## Worked example: band gaps of crystals of space group Amm2

For this exercise we calculated the band gaps of 11 crystals of space group Amm2 with GLLB-SC, using GPAW 26.7.0, and collected the results in the table. The structures used here were not relaxed with the same method: they had been relaxed with PBEsol beforehand. The column with the mean atomic mass comes straight from the formula, not from the calculations. These results do not establish that each crystal can be made. Some of the structures here exist only on paper.

| crystal | mean atomic mass (u) | band gap (eV) |
|---|---|---|
| PbZrO3 | 69.28 | 4.8 |
| AlIn3AsP3 | 67.41 | 1.9 |
| BaZr2PbO6 | 62.30 | 6.4 |
| Hf3TiO8 | 59.28 | 4.9 |
| Al2Ga2As3P | 56.14 | 1.9 |
| Al3BAs4 | 48.93 | 0.8 |
| K2TaVO6 | 40.61 | 3.6 |
| BaCaTi2O6 | 36.91 | 4.2 |
| Si7Ge | 33.65 | 0.9 |
| MgGeO2 | 32.23 | 2.3 |
| CaCdS2O8 | 28.72 | 6.5 |

We looked for a link between the mean atomic mass and the band gap in this table and found none that is clear. No crystal in the table exceeds CaCdS2O8 in band gap (6.5 eV), and none falls below Al3BAs4 (0.8 eV).